We calculated the effective electron mass and band gap of 13 crystals that contain aluminium. The method was PBE, and the program was GPAW. The results are in the table. No calculation was needed for the mean atomic mass. The formula fixed it.

| crystal | mean atomic mass (u) | electron mass (mₑ) | band gap (eV) |
|---|---|---|---|
| Al3InSb4 (Amm2) | 85 | 0.06 | 0.7 |
| InAlN2 (R3m) | 42 | 0.12 | 0.8 |
| AlInCu2O4 (P312) | 42 | 0.52 | 0.9 |
| AlGa3In2P6 (Cm) | 54 | 0.10 | 1.1 |
| AlGaS3 (C2/m) | 39 | 0.17 | 1.3 |
| AlGaIn2O6 (Cm) | 42 | 0.21 | 1.3 |
| Al2InP3 (P3m1) | 44 | 0.36 | 1.3 |
| AlGaS3 (R3c) | 39 | 0.15 | 1.4 |
| BaZrAl2O6 (P4/mmm) | 38 | 0.63 | 1.7 |
| AlGa2BN4 (Amm2) | 29 | 0.26 | 2.3 |
| Al4N3F3 (C2) | 21 | 0.34 | 2.9 |
| YAl3O6 (C2/m) | 27 | 0.39 | 4.4 |
| YAl3O6 (R3) | 27 | 0.42 | 5.0 |

We saw a tendency in the table. Where the band gap was larger, the mean atomic mass was mostly lower. The tendency failed for AlGa3In2P6 and InAlN2. AlGa3In2P6 had a larger band gap (1.1 eV against 0.8 eV). But its mean atomic mass of 54 u was higher than the 42 u of InAlN2.